Calculated values of density, minimum direct gap and volume per atom for crystals of space group P3m1

The density, minimum direct gap and volume per atom of 7 crystals of space group P3m1 are listed in the table below. All values were calculated with r2SCAN in VASP 6.6.1.

| crystal | density (g/cm³) | minimum direct gap (eV) | volume per atom (Å³) |
|---|---|---|---|
| AlIn5As6 | 5.3 | 0.35 | 27.5 |
| ScAlBN3 | 3.4 | 3.12 | 10.2 |
| Sc2InBN4 | 4.4 | 1.25 | 12.9 |
| Mg3HgSeS3 | 3.8 | 1.26 | 24.3 |
| Pb2SbI | 6.7 | 0.64 | 41.2 |
| MgZn2Te2Se | 4.8 | 1.07 | 28.1 |
| Al3InN4 | 4.5 | 1.83 | 11.6 |

Values of the minimum direct gap range from 0.35 eV for AlIn5As6 to 3.12 eV for ScAlBN3. An inverse relation between minimum direct gap and volume per atom is seen: the crystals with a larger minimum direct gap mostly show a smaller volume per atom. The tendency does not hold for Mg3HgSeS3 and Sc2InBN4. With a minimum direct gap of 1.26 eV, Mg3HgSeS3 exceeds Sc2InBN4 (1.25 eV), but its volume per atom, 24.3 Å³, is larger than that of Sc2InBN4, 12.9 Å³. The 3 crystals that contain nitrogen have a mean minimum direct gap of 2.07 eV, compared with 0.83 eV for the remaining crystals.